For 12 crystals of space group R32, the band gap, volume per atom and density were calculated with PBE+D3(BJ). The program used was VASP 6.6.1. The table below shows the results.

| crystal | band gap (eV) | volume per atom (Å³) | density (g/cm³) |
|---|---|---|---|
| SiGe2Pb3Cl18 | 2.137 | 30.09 | 3.295 |
| Si2GePb3Cl18 | 2.224 | 29.85 | 3.219 |
| Sc2H3Br3 | 1.857 | 15.93 | 4.333 |
| B5SbN6 | 0.000 | 10.43 | 3.446 |
| InB5N6 | 3.118 | 10.07 | 3.474 |
| AlB5N6 | 3.764 | 9.51 | 2.402 |
| ScB5N6 | 2.298 | 9.50 | 2.667 |
| LiHN2O6 | 0.000 | 9.43 | 2.322 |
| KP2HO6 | 0.199 | 8.10 | 4.061 |
| AgP2HO6 | 0.000 | 8.03 | 5.514 |
| NaP2HO6 | 1.782 | 7.35 | 4.110 |
| LiP2HO6 | 3.178 | 6.77 | 4.068 |

The series LiP2HO6 3.178 eV, NaP2HO6 1.782 eV, KP2HO6 0.199 eV differs in one element only, which moves down a group of the periodic table. Along the series the band gap decreases at every step. For these crystals, the band gap and the density are not related in any obvious way.